Calculated maximum gap near the Fermi level and distance to the site's neighbours of magnesium-doped crystals

The table lists 6 magnesium-doped crystals with their maximum gap near the Fermi level and distance to the site's neighbours. All values were calculated with PBEsol in VASP 6.6.1.

```
crystal	crystal structure	defect	max. gap near the Fermi level (eV)	mean distance to neighbours (Å)
LiTaS2	P6_3/mmc	Mg-doped, cell of 32 atoms	0.5	2.54
Li2ZrTeO6	R3	Mg-doped, cell of 40 atoms	2.2	2.03
WO3	P4/nmm	Mg-doped, cell of 32 atoms	1.1	1.99
Ag2CO3	P2_1/m	Mg-doped, cell of 36 atoms	0.5	2.00
LiZnN	half-Heusler	Mg-doped, cell of 48 atoms	0.5	2.10
SrTiO3	cubic perovskite	Mg-doped, cell of 35 atoms	1.8	2.71
```

For these crystals, the maximum gap near the Fermi level and the distance to the site's neighbours do not seem to be related.